We calculated the substitution energy and maximum gap near the Fermi level of 9 point defects in crystals that contain barium with r2SCAN as implemented in the unnamed plane-wave code, and the table that follows reports the values obtained.

<table>
<tr><th>crystal</th><th>crystal structure</th><th>defect</th><th>substitution energy (eV)</th><th>max. gap near the Fermi level (eV)</th></tr>
<tr><td>Ba2LaRuO6</td><td>P-1</td><td>Mn-doped, cell of 40 atoms</td><td>-1.17</td><td>0.91</td></tr>
<tr><td>BaSi2</td><td>Pnma</td><td>Zn-doped, cell of 48 atoms</td><td>1.25</td><td>0.79</td></tr>
<tr><td>BaO</td><td>NiAs type</td><td>Ca-doped, cell of 36 atoms</td><td>-0.08</td><td>2.92</td></tr>
<tr><td>BaLa2PdO5</td><td>P4/mbm</td><td>Fe-doped, cell of 36 atoms</td><td>-0.91</td><td>1.36</td></tr>
<tr><td>Ba2LaTaO6</td><td>R-3</td><td>Se-doped, cell of 30 atoms</td><td>3.47</td><td>3.01</td></tr>
<tr><td>Ba3MoO6</td><td>C2/m</td><td>Sr-doped, cell of 40 atoms</td><td>-0.75</td><td>2.40</td></tr>
<tr><td>BaAl2Se2S2</td><td>Cccm</td><td>O-doped, cell of 28 atoms</td><td>-1.95</td><td>3.75</td></tr>
<tr><td>Ba2ZnAsN</td><td>P2_1/m</td><td>Al-doped, cell of 40 atoms</td><td>-0.26</td><td>0.84</td></tr>
<tr><td>Ba2ZrO4</td><td>I4/mmm</td><td>Cs-doped, cell of 35 atoms</td><td>4.79</td><td>3.61</td></tr>
</table>

The maximum gap near the Fermi level spans a range from 0.79 eV for Zn-doped BaSi2 up to 3.75 eV for O-doped BaAl2Se2S2. Comparing the maximum gap near the Fermi level with the substitution energy, we find no consistent pattern in these data. The defect energies are for neutral defects, with atoms exchanged against the pure elements.